Calculations with PBE in GPAW give the density of states near the Fermi level, surface energy, work function and maximum atomic spin moment of 14 films that contain cobalt. The table collects the results.

| crystal | crystal structure | film | DOS within 0.2 eV of the Fermi level (states/eV per atom) | surface energy (J/m²) | work function (eV) | max. spin moment of an atom (μB) |
|---|---|---|---|---|---|---|
| CoCu2Ag(110) | P4/mmm | 3.8 Å | 0.616 | 1.289 | 4.585 | 1.80 |
| Co2NiIr(110) | Pmmm | 8.4 Å | 1.561 | 2.034 | 5.171 | 1.77 |
| CoSi(110) | CsCl type | 11.8 Å | 0.542 | 0.839 | 4.832 | 0.69 |
| CoAg(11-20) | R-3m | 6.8 Å | 1.065 | 1.082 | 4.290 | 1.88 |
| CoPt(10-10) | R-3m | 6.2 Å | 1.286 | 1.879 | 5.269 | 2.01 |
| CoRh(11-20) | WC type | 6.6 Å | 1.315 | 2.279 | 4.412 | 2.06 |
| Fe3Co2Ni(010) | Cmmm | 11.7 Å | 0.966 | 2.326 | 4.732 | 2.92 |
| FeCoNi(100) | I4mm | 6.2 Å | 1.009 | 2.344 | 4.354 | 2.86 |
| FeCo(100) | C2/m | 16.9 Å | 0.884 | 2.526 | 4.041 | 2.91 |
| HfCoSi(110) | half-Heusler | 8.2 Å | 0.776 | 1.702 | 3.745 | 0.00 |
| FeCoB(110) | Fmmm | 5.4 Å | 0.851 | 2.592 | 4.364 | 2.72 |
| CoCu2(110) | fluorite | 9.8 Å | 1.175 | 1.080 | 4.547 | 1.79 |
| Co2Rh(010) | Immm | 9.0 Å | 1.388 | 2.321 | 4.662 | 1.97 |
| FeCoN(100) | Pmn2_1 | 7.0 Å | 1.044 | 1.590 | 4.617 | 2.37 |

Of all entries, Fe3Co2Ni(010) has the largest maximum atomic spin moment (2.92 μB). At the other end stands HfCoSi(110), with 0.00 μB. Crystals with a larger maximum atomic spin moment tend to have a higher surface energy as well. The rule is not strict. Not every pair follows this. CoAg(11-20) has a maximum atomic spin moment of 1.88 μB, and Co2NiIr(110) one of 1.77 μB. The surface energy of CoAg(11-20) is lower, however, at 1.082 J/m² compared with 2.034 J/m². Fe3Co2Ni(010) and FeCoB(110) also run against the tendency. With 2.92 μB, the maximum atomic spin moment of Fe3Co2Ni(010) is larger than the 2.72 μB of FeCoB(110). The surface energy of Fe3Co2Ni(010), at 2.326 J/m², is lower than that of FeCoB(110), at 2.592 J/m². We may divide the table into two groups. The 5 crystals that contain iron have a mean maximum atomic spin moment of 2.76 μB. The others have one of 1.55 μB.